Computed band gap on the k-point mesh and net spin moment per atom for a set of crystals that contain caesium

This table gives calculated band gap on the k-point mesh and net spin moment per atom for 15 crystals that contain caesium. The method is PBE+U, and the program is VASP. A gap below 0.1 eV counts as zero.

```
crystal      structure  gap on the k-point mesh (eV)  net moment per atom (μB)
Cs3NiF5         P4/mbm                           3.3                     0.222
CsZn3CoF9        P-6c2                           2.7                     0.214
CsEuI3        P6_3/mmc                           2.4                     1.400
Cs4CdFe3F12       R-3m                           2.4                     0.200
CsTa2CrO7       Pmc2_1                           2.2                     0.273
Cs3CoF6         I4/mmm                           2.1                     0.000
CsV2CoO7          P2/c                           1.9                     0.000
CsFe2Ag2F7      I4/mmm                           1.6                     0.000
CsCrSn3O8           Cm                           1.4                     0.231
CsCo2F5           Imma                           1.3                     0.000
Cs2LiNi3F12       C2/m                           1.1                     0.056
Cs3K3CoO4       P6_3mc                           0.7                     0.000
Cs3CoCuO4         Cmcm                           0.4                     0.333
CsNi2O3           C2/m                           0.3                     0.000
Cs4Fe3HgF12       R-3m                           0.0                     0.601
```

Knowing the band gap on the k-point mesh of a crystal here says little about its net spin moment per atom.

Not all of these crystals are necessarily accessible. Calculations like these cannot decide that, and some structures exist only on paper.